The following table holds calculated maximum shift of a host atom, defect formation energy and outward shift of the neighbours for 18 magnesium vacancies. MACE 0.3.16 was used with MACE-MPA-0 for all of them.

```
crystal     crystal structure                                      defect  max. shift of a host atom (Å)  defect formation energy (eV)  mean outward shift of neighbours (Å)
Mg                       R-3m  Mg vacancy (site 1 of 2), cell of 26 atoms                           0.02                          0.83                                 −0.02
Y2MgGe2                P4/mbm                Mg vacancy, cell of 29 atoms                           0.05                          1.32                                 −0.03
MgAu                CsCl type                Mg vacancy, cell of 31 atoms                           0.05                          0.51                                 −0.01
Mg2FeH6                 Fm-3m                Mg vacancy, cell of 35 atoms                           0.08                          3.09                                  0.00
Mg14HfSn                 Amm2  Mg vacancy (site 5 of 7), cell of 31 atoms                           0.09                          0.89                                 −0.02
Mg2SiSnN4                 I-4  Mg vacancy (site 2 of 2), cell of 39 atoms                           0.16                          4.99                                  0.15
MgTiAl2O6               P-3m1                Mg vacancy, cell of 39 atoms                           0.18                          9.10                                  0.17
Mg6Te2SeS3               Pmm2  Mg vacancy (site 2 of 6), cell of 23 atoms                           0.19                          4.35                                  0.09
Mg2AsBr                   R3m  Mg vacancy (3-fold site), cell of 27 atoms                           0.19                          2.85                                 −0.18
Mg2SiGeO6                  Cm  Mg vacancy (6-fold site), cell of 29 atoms                           0.20                          7.54                                  0.00
Mg6SO5                   P2/m  Mg vacancy (site 2 of 4), cell of 23 atoms                           0.25                          3.92                                  0.10
MgZnGe2O6                  R3                Mg vacancy, cell of 39 atoms                           0.25                          7.60                                  0.07
CaMgO4                 P2_1/c                Mg vacancy, cell of 23 atoms                           0.26                          6.56                                  0.21
Mg14ZnAl                 Amm2  Mg vacancy (site 3 of 7), cell of 31 atoms                           0.30                          0.71                                 −0.04
Mg4TeSe3                   Cm  Mg vacancy (site 1 of 4), cell of 31 atoms                           0.32                          3.08                                 −0.13
MgSn2O4                  Imma                Mg vacancy, cell of 27 atoms                           0.37                          3.34                                  0.33
Mg2GaNi3                 R-3m                Mg vacancy, cell of 23 atoms                           0.43                          1.74                                 −0.01
MgZnO2                 Pmc2_1                Mg vacancy, cell of 31 atoms                           0.48                          6.71                                  0.25
```

As a rule, a larger outward shift of the neighbours goes with a higher defect formation energy in this table. Not every pair follows the trend. For the Mg vacancy in MgSn2O4, the outward shift of the neighbours is 0.33 Å and the defect formation energy is 3.34 eV. For the Mg vacancy in MgZnGe2O6, they are 0.07 Å and 7.60 eV. So the Mg vacancy in MgSn2O4 has the larger outward shift of the neighbours but the lower defect formation energy. The largest outward shift of the neighbours in the table belongs to the Mg vacancy in MgSn2O4, at 0.33 Å. The smallest belongs to the Mg vacancy in Mg2AsBr, at −0.18 Å.